Computed minimum optical phonon frequency and volume per atom of crystals that contain lead

The table below lists minimum optical phonon frequency and volume per atom for 15 crystals that contain lead, all calculated with PET-OMAD-S in UPET 0.3.1.

| crystal | min. optical phonon at Γ (cm⁻¹) | volume per atom (Å³) |
|---|---|---|
| Ge2SnPb2C (I-4m2) | 33.3 | 25.84 |
| AlCu6Pb (Pmm2) | 81.8 | 13.40 |
| La3Ga2TlPb3 (P3) | 14.1 | 27.61 |
| SiPb2 (fluorite) | 76.4 | 28.37 |
| GePb2C (Pmn2_1) | 29.7 | 24.10 |
| YCdPb (half-Heusler) | 97.5 | 27.89 |
| CsLiPb2Br6 (P4/mmm) | -159.9 | 39.98 |
| Li2GaPb (P4/mmm) | -38.9 | 18.50 |
| Si2Ge3Pb (Cm) | 28.6 | 24.25 |
| BePbTeS (R3m) | 18.3 | 22.43 |
| Pb3Te2Se (P-3m1) | 42.5 | 31.73 |
| HgPb3Se4 (R3m) | -25.0 | 35.12 |
| Zn3Pb3Se5S (P3m1) | -25.5 | 27.96 |
| K4PbTe3 (I4/mcm) | -56.2 | 35.42 |
| LiLaPbP2 (Pmmm) | -54.4 | 21.53 |

Sorting the table by minimum optical phonon frequency does not bring the volume per atom into any clear order.

Whenever you see a negative value among the phonon frequencies here, read it as an imaginary frequency. That is the sign that the structure is unstable in this form.